Calculated minimum optical phonon frequency, mean nearest-neighbour distance, maximum zone-centre phonon frequency without LO shift and density of crystals that contain molybdenum

The table below lists the minimum optical phonon frequency, mean nearest-neighbour distance, maximum zone-centre phonon frequency without LO shift and density of 9 crystals that contain molybdenum. All values were calculated with PET-OMAD-S in UPET 0.3.1.

\begin{tabular}{lrrrrr}
\hline
crystal & structure & min. optical phonon at Γ (cm⁻¹) & mean nearest-neighbour distance (Å) & max. phonon at Γ, no LO shift (cm⁻¹) & density (g/cm³) \\
\hline
CrMoO6 & P4mm & -171.56 & 1.70 & 1047.2 & 3.7 \\
NbMo3N4 & P-3m1 & 130.02 & 2.17 & 611.8 & 9.1 \\
VMo3N4 & P-6m2 & 111.75 & 2.12 & 599.6 & 8.6 \\
RuMoN2 & P6\_3/mmc & 80.71 & 2.13 & 584.7 & 9.6 \\
VWMo2Si8 & I-4m2 & 162.81 & 2.56 & 414.2 & 6.9 \\
TaMoSi2Ge2 & Cm & 146.11 & 2.64 & 351.2 & 9.1 \\
Ti2AlMo & Heusler & 177.14 & 2.72 & 342.7 & 5.9 \\
AgMo & Pmma & -57.15 & 2.66 & 220.3 & 10.7 \\
NbRu2Mo & P4/mmm & 99.66 & 2.70 & 212.2 & 10.9 \\
\hline
\end{tabular}

Crystals with a higher maximum zone-centre phonon frequency without LO shift tend to have a smaller mean nearest-neighbour distance. The tendency does not hold for NbMo3N4 and VMo3N4. Of the two, NbMo3N4 has the higher maximum zone-centre phonon frequency without LO shift, at 611.8 cm⁻¹ compared with 599.6 cm⁻¹. Its mean nearest-neighbour distance, however, is larger: 2.17 Å compared with 2.12 Å. The mean nearest-neighbour distance ranges from 1.70 Å for CrMoO6 to 2.72 Å for Ti2AlMo.

The table lists imaginary phonon frequencies as negative numbers. Wherever such a value appears, the structure is unstable in the form considered.